A table of surface energy and mean nearest-neighbour distance for films that contain selenium

Calculated surface energy and mean nearest-neighbour distance are given for 9 films that contain selenium, using PBE as implemented in the unnamed code.

```
crystal           crystal structure    film  surface energy (J/m²)  mean nearest-neighbour distance (Å)
K4ZnSeC(11-20)                  R3m   5.5 Å                  0.181                                 2.58
Rb2Se(110)             antifluorite   5.7 Å                  0.186                                 3.36
SnPbSe2(11-20)                 R-3m  17.3 Å                  0.243                                 2.85
Bi2Sb2Te5Se(010)                 Cm   8.6 Å                  0.249                                 2.81
Mg4Te3Se(11-20)                P3m1   6.8 Å                  0.310                                 2.68
NaLaSeO(11-20)                  R3m   4.0 Å                  0.325                                 2.34
LuYSe2F2(11-20)                R-3m   4.0 Å                  0.372                                 2.43
ZrCdSeC(11-20)                 P3m1   6.0 Å                  0.406                                 2.20
PdSe2(111)                     Pa-3   7.3 Å                  0.571                                 2.52
```

- We find the smallest mean nearest-neighbour distance for ZrCdSeC(11-20), 2.20 Å, and the largest for Rb2Se(110), 3.36 Å.
- In general, surface energy falls as mean nearest-neighbour distance rises in this set.
- Compared with K4ZnSeC(11-20), SnPbSe2(11-20) has a larger mean nearest-neighbour distance (2.85 Å versus 2.58 Å) and yet a higher surface energy (0.243 J/m² versus 0.181 J/m²).